### Ionisation energy and band gap computed for sheets that contain bismuth

The table lists ionisation energy and band gap for 8 sheets that contain bismuth, calculated with WC in Quantum ESPRESSO. Structures used in these calculations had been relaxed with r2SCAN.

<table>
<tr><th>crystal</th><th>ionisation energy (eV)</th><th>band gap (eV)</th></tr>
<tr><td>Ge2Bi2S5</td><td>5.83</td><td>0.7</td></tr>
<tr><td>BiSbSe3</td><td>5.67</td><td>0.6</td></tr>
<tr><td>PbBi2Te4</td><td>5.44</td><td>0.9</td></tr>
<tr><td>Bi2Sb2Te3Se3</td><td>5.30</td><td>0.4</td></tr>
<tr><td>CdBi2Te4</td><td>5.27</td><td>0.8</td></tr>
<tr><td>BiSb3Te3Se3</td><td>5.22</td><td>0.5</td></tr>
<tr><td>BiSbTe3</td><td>5.16</td><td>0.7</td></tr>
<tr><td>MnBi2Te4</td><td>4.85</td><td>0.7</td></tr>
</table>

The largest band gap in the table belongs to PbBi2Te4 (0.9 eV), the smallest to Bi2Sb2Te3Se3 (0.4 eV). In this set of crystals, band gap shows no clear dependence on ionisation energy. A close match in ionisation energy between Bi2Sb2Te3Se3 and CdBi2Te4 (5.30 eV, 5.27 eV) is accompanied by a clear difference in band gap (0.4 eV, 0.8 eV). Mean band gap: 0.5 eV for the 3 crystals that contain selenium, 0.8 eV for the remaining crystals.